Work function and density of states near the Fermi level of films with (110) faces

Listed are 13 films with (110) faces together with their work function and density of states near the Fermi level. The values were calculated in Quantum ESPRESSO with PBEsol.

\begin{tabular}{lrrrr}
\hline
crystal & crystal structure & film & work function (eV) & DOS within 0.2 eV of the Fermi level (states/eV per atom) \\
\hline
Fe3CoNiPt(110) & P4mm & 5.6 Å & 4.957 & 0.86 \\
FeNi(110) & P4/mmm & 8.8 Å & 4.707 & 0.85 \\
LaAu2(110) & – & 8 Å, Au at the surface & 3.480 & 0.75 \\
Nb6C5(110) & C2/m & 4.5 Å & 3.429 & 0.72 \\
NiS2(110) & Pa-3 & 5.9 Å & 5.128 & 0.67 \\
HfRu(110) & – & 9 Å, Hf at the surface & 4.507 & 0.58 \\
NiRuSi2(110) & – & 8 Å, Ru at the surface & 4.787 & 0.57 \\
HfAlRu2(110) & – & 9 Å, Al at the surface & 4.675 & 0.55 \\
Nb2W3Si10(110) & – & 11 Å, Nb at the surface & 3.764 & 0.42 \\
MgTa2CdN4(110) & – & 9 Å, Cd at the surface & 2.843 & 0.28 \\
NiSi2(110) & fluorite & 7.6 Å & 4.675 & 0.27 \\
TaWO4(110) & I4\_1md & 7.4 Å & 4.828 & 0.23 \\
CdSe(110) & – & 8 Å, Se at the surface & 5.014 & 0.08 \\
\hline
\end{tabular}

Among the crystals listed, NiS2(110) has the largest work function, at 5.128 eV, and MgTa2CdN4(110) the smallest, at 2.843 eV. Within this table, the density of states near the Fermi level and the work function show no clear relation to each other. For the subset of 5 crystals that contain nickel, the average work function amounts to 4.851 eV, whereas the other crystals give an average of 4.067 eV.